**Crystals of space group R-3 and their formation energy and band gap**

The formation energy and band gap shown here for 9 crystals of space group R-3 were obtained by calculation, with PBEsol as the method and GPAW as the program. Unlike the other columns, the mean atomic mass needs no calculation beyond the chemical formula.

```
crystal     mean atomic mass (u)  formation energy (eV/atom)  band gap (eV)
Ta3Se8                     106.8                       -0.39            0.0
La4Hf3O12                   67.5                       -3.55            4.2
BaNi2Bi2O8                  61.6                       -1.09            0.0
La4Zr3O12                   53.8                       -3.53            4.0
CrIn6O12                    49.1                       -1.56            0.9
La4Ti3O12                   46.9                       -3.42            3.0
CdGeO3                      46.6                       -1.53            1.6
Na2BiPO6                    38.2                       -1.46            0.7
LuScB2O6                    33.8                       -3.10            4.5
```

If we change only one element and move it down its group, the band gap rises at each step: La4Ti3O12 3.0 eV, La4Zr3O12 4.0 eV, La4Hf3O12 4.2 eV. There is an inverse tendency here: a higher formation energy usually comes with a smaller band gap. LuScB2O6 does not fit this tendency: its formation energy is higher than that of La4Zr3O12 (-3.10 eV/atom against -3.53 eV/atom), yet its band gap is larger (4.5 eV against 4.0 eV). If we separate out the 3 crystals that contain lanthanum, their mean band gap is 3.7 eV, against 1.3 eV for the rest.

Calculations with PBEsol generally underestimate band gaps relative to measured ones.